# Computed volume per atom, elastic constant C44 and bulk modulus for crystals of space group F-43m

The table lists the volume per atom, elastic constant C44 and bulk modulus of 14 crystals of space group F-43m, calculated with PET-MAD-S 1.6 in UPET 0.3.1.

```
crystal      volume per atom (Å³)  C44 (GPa)  bulk modulus (GPa)
CsNaGeCl6                  29.960        7.2                18.4
Al5AgTe8                   28.322       33.1                55.2
CsRbLiInCl6                26.898       17.4                24.7
Ta4AlTe4Se4                25.695       22.2                54.7
GaW4Te8                    25.143       43.5                76.3
BaLaAg4                    24.194       17.9                49.9
CaLiIn2                    23.815        9.1                37.4
ReTeS                      21.316       48.1                78.6
HfTaAl4                    16.149      106.5               135.0
NaInGeF6                   15.796       11.0                34.8
TiAlIrW                    14.876       91.2               209.2
BaHfMoO6                   14.300       78.4               183.5
AlCu2Ag                    13.581       84.6               125.4
Li2AlRu                    13.307       64.0                87.5
```

Across the table, a higher bulk modulus generally occurs with a smaller volume per atom. Compared with NaInGeF6, GaW4Te8 has a higher bulk modulus (76.3 GPa versus 34.8 GPa) and yet a larger volume per atom (25.143 Å³ versus 15.796 Å³). CsNaGeCl6 has the largest volume per atom (29.960 Å³) and Li2AlRu the smallest volume per atom (13.307 Å³).